Listed here are 8 crystals of three elements with their density and mean nearest-neighbour distance. The values were calculated with revTPSS, using VASP 6.6.1.

| crystal | density (g/cm³) | mean nearest-neighbour distance (Å) |
|---|---|---|
| ScBiO3 (R-3c) | 7.6 | 2.146 |
| WMo7N8 (P3m1) | 10.0 | 2.149 |
| PdSeS (Pca2_1) | 5.8 | 2.288 |
| Zr3AlN (Cmcm) | 6.0 | 2.390 |
| Zr3BiN (Cmcm) | 8.8 | 2.433 |
| K4CdP2 (R-3m) | 2.1 | 2.935 |
| NaSnSb (P4/nmm) | 4.5 | 3.075 |
| Na4AsI (I4/mmm) | 2.5 | 3.165 |

At one end of the range stands Na4AsI, with a mean nearest-neighbour distance of 3.165 Å. At the other stands ScBiO3, with 2.146 Å. On the whole, the mean nearest-neighbour distance is smaller where the density is higher. One exception is Zr3BiN: its density of 8.8 g/cm³ is higher than the 5.8 g/cm³ of PdSeS, but its mean nearest-neighbour distance, 2.433 Å, is larger than that of PdSeS, 2.288 Å.